### Heat capacity at 300 K, bulk modulus and Debye temperature of crystals that contain chromium

Calculations with PBEsol in VASP 6.6.1 give the heat capacity at 300 K, bulk modulus and Debye temperature of the 6 crystals that contain chromium shown in the table. The mean atomic mass column is derived from the formula of each crystal, not calculated.

| crystal | isobaric heat capacity at 300 K (J/(K·mol of atoms)) | bulk modulus (GPa) | mean atomic mass (u) | elastic Debye temperature (K) |
|---|---|---|---|---|
| CrW3 (Fm-3m) | 23.9 | 309.1 | 150.88 | 393 |
| CrW (CsCl type) | 23.2 | 304.6 | 117.92 | 430 |
| CrMo (CsCl type) | 23.3 | 278.5 | 73.97 | 505 |
| Cr3Sn (Pm-3n) | 23.6 | 218.1 | 68.67 | 473 |
| Cr3Ge (Pm-3n) | 22.8 | 254.9 | 57.15 | 617 |
| TiCrC2 (R-3m) | 17.9 | 309.3 | 30.97 | 962 |

The heat capacity at 300 K and the Debye temperature tend to run in opposite directions: where the heat capacity at 300 K is higher, the Debye temperature is usually lower. An exception: CrMo has a higher heat capacity at 300 K than CrW (23.3 J/(K·mol of atoms) and 23.2 J/(K·mol of atoms)), but the Debye temperature of CrMo, 505 K, is higher than that of CrW, 430 K. The highest heat capacity at 300 K in the table belongs to CrW3, with 23.9 J/(K·mol of atoms). The lowest belongs to TiCrC2, with 17.9 J/(K·mol of atoms).